# The gap between filled and empty levels and maximum atomic spin moment of tin-doped crystals that contain oxygen

Calculations with PBEsol in SIESTA provide the gap between filled and empty levels and maximum atomic spin moment of 8 tin-doped crystals that contain oxygen, which are set out in the table below. The crystal structures used in these calculations had previously been relaxed with r2SCAN.

| crystal | crystal structure | defect | gap between filled and empty levels (eV) | max. spin moment of an atom (μB) |
|---|---|---|---|---|
| K2BaMgP2O8 | P-3m1 | Sn-doped, cell of 42 atoms | 0.35 | 0.540 |
| BPO4 | I-4 | Sn-doped, cell of 48 atoms | 0.27 | 0.371 |
| Sc2AlGaO6 | R3 | Sn-doped, cell of 40 atoms | 0.17 | 0.327 |
| LiSiBO4 | I-4 | Sn-doped, cell of 35 atoms | 0.09 | 0.340 |
| Ba3Nb2O8 | R-3m | Sn-doped, cell of 26 atoms | 0.00 | 0.250 |
| NbInO4 | P2/c | Sn-doped, cell of 24 atoms | 0.00 | 0.223 |
| Li2TaNbO6 | R3 | Sn-doped, cell of 40 atoms | 0.00 | 0.194 |
| Ca2Nb2O7 | Fd-3m | Sn-doped, cell of 44 atoms | 0.00 | 0.249 |

As a rough tendency, rather than a strict rule, the gap between filled and empty levels is larger for those crystals whose maximum atomic spin moment is larger. An exception can be seen in Sn-doped LiSiBO4 compared with Sn-doped Sc2AlGaO6, since Sn-doped LiSiBO4 has a larger maximum atomic spin moment (0.340 μB as opposed to 0.327 μB) but a smaller gap between filled and empty levels (0.09 eV as opposed to 0.17 eV). Within this set, Sn-doped K2BaMgP2O8 has the largest maximum atomic spin moment, at 0.540 μB, whereas Sn-doped Li2TaNbO6 has the smallest maximum atomic spin moment, at 0.194 μB.